Band gap, effective hole mass and effective electron mass for a set of crystals of four elements

For 10 crystals of four elements, band gap, effective hole mass and effective electron mass were calculated with VASP at the PBE level, and the results are collected below. Relaxation of the structures had been done with PBEsol before this step. The mean atomic mass is not a calculated result but follows from the formula. These calculations leave open whether all the crystals can be made, and some are known only on paper.

```
crystal,mean atomic mass (u),band gap (eV),hole mass (mₑ),electron mass (mₑ)
ZnCd3Se2S2 (Pm),78.08,0.75,0.271,0.1
Mg3HgTe3S (Pmm2),86.05,1.16,0.329,0.2
HfCd2SnO6 (P4/m),61.80,1.09,1.706,0.2
Lu2GaInO6 (P-6m2),63.05,2.30,1.183,0.3
Cs2SiI3Cl3 (R3m),86.77,1.10,0.669,0.4
Y2GaInO6 (P-6m2),45.83,2.39,1.178,0.4
Ba2Ca3As2O2 (I4/mmm),64.08,1.15,0.856,0.6
ZnCdC2O6 (R-3),29.78,3.37,1.742,0.7
La4Zr2HfO12 (R-3),58.35,4.14,1.134,1.5
HfSiCO6 (P1),34.95,4.77,2.801,1.9
```

Crystals with a larger effective electron mass mostly have a larger band gap as well, though not in every case. Against this trend, Cs2SiI3Cl3 has a larger effective electron mass than Mg3HgTe3S (0.4 mₑ and 0.2 mₑ), but its band gap of 1.10 eV is smaller than the 1.16 eV of Mg3HgTe3S.

Among these crystals, HfSiCO6 has the largest band gap (4.77 eV) and ZnCd3Se2S2 the smallest (0.75 eV). On average, the band gap comes to 2.74 eV for the 7 crystals that contain oxygen, against 1.00 eV for the rest.